## Films with (001) faces: calculated band gap, electron affinity and ionisation energy

We calculated the band gap, electron affinity and ionisation energy of 10 films with (001) faces with r2SCAN, using VASP, and the results are collected in the following table. Structural relaxation had been carried out beforehand using PBEsol.

```
crystal       crystal structure                     film  band gap (eV)  electron affinity (eV)  ionisation energy (eV)
NiWO4(001)                 P2/c                    7.4 Å            1.5                     5.4                    6.86
PdPtTe4(001)             P2_1/c                    6.6 Å            0.3                     4.7                    4.92
GaN(001)              rock salt                   10.6 Å            0.3                     4.4                    4.77
Ta2SbN5(001)                  –  10 Å, Sb at the surface            0.8                     4.4                    5.20
ZrO2(001)                  Pnma                   12.9 Å            3.8                     4.1                    7.96
TiO2(001)                     –   7 Å, Ti at the surface            1.9                     4.1                    5.95
HfTiO4(001)                P2/c                   10.1 Å            2.6                     3.6                    6.26
SiGeN2O(001)               P2_1                    9.6 Å            3.2                     3.6                    6.75
NbGaO4(001)                C2/m                   12.6 Å            3.8                     3.4                    7.21
ScN(001)              rock salt                    6.7 Å            0.5                     3.1                    3.61
```

- A similar ionisation energy does not imply a similar band gap, as NiWO4(001) (6.86 eV, 1.5 eV) and SiGeN2O(001) (6.75 eV, 3.2 eV) show.
- There is a tendency for the band gap to increase along with the ionisation energy: crystals with a higher ionisation energy mostly have a larger band gap.
- Not all crystals follow this pattern. The ionisation energy is higher for NiWO4(001) (6.86 eV) than for HfTiO4(001) (6.26 eV), whereas the band gap of NiWO4(001) (1.5 eV) is smaller than that of HfTiO4(001) (2.6 eV).
- For the 6 crystals that contain oxygen, the mean band gap amounts to 2.8 eV. The remaining crystals average 0.5 eV.